Refractive index and effective electron mass of crystals of space group F-43m: calculated values

Scope: 6 crystals of space group F-43m. Quantities: refractive index and effective electron mass. Method: PBE, run in Quantum ESPRESSO 7.5. Structural relaxation was done separately, with PBEsol, prior to these calculations. Mean atomic mass is derived from the formula, not from the calculations.

| crystal | long-wavelength refractive index | mean atomic mass (u) | electron mass (mₑ) |
|---|---|---|---|
| TiSiO4 | 1.6 | 23.3 | 3.7 |
| RbKPtCl6 | 1.8 | 59.1 | 0.7 |
| RbKAlAgF6 | 1.5 | 37.3 | 0.5 |
| CsKAgSbCl6 | 2.1 | 61.4 | 0.4 |
| ZrSi4GeN8 | 2.6 | 27.7 | 0.3 |
| Mg4SiPbO8 | 2.0 | 32.9 | 0.3 |

The refractive index ranges from 1.5 for RbKAlAgF6 to 2.6 for ZrSi4GeN8. Crystals with a larger effective electron mass mostly have a lower refractive index. Compare TiSiO4 and RbKAlAgF6. The effective electron mass is 3.7 mₑ for TiSiO4 and 0.5 mₑ for RbKAlAgF6, and the refractive index is 1.6 for TiSiO4 and 1.5 for RbKAlAgF6. The crystal with the larger effective electron mass thus has the higher refractive index, against the tendency.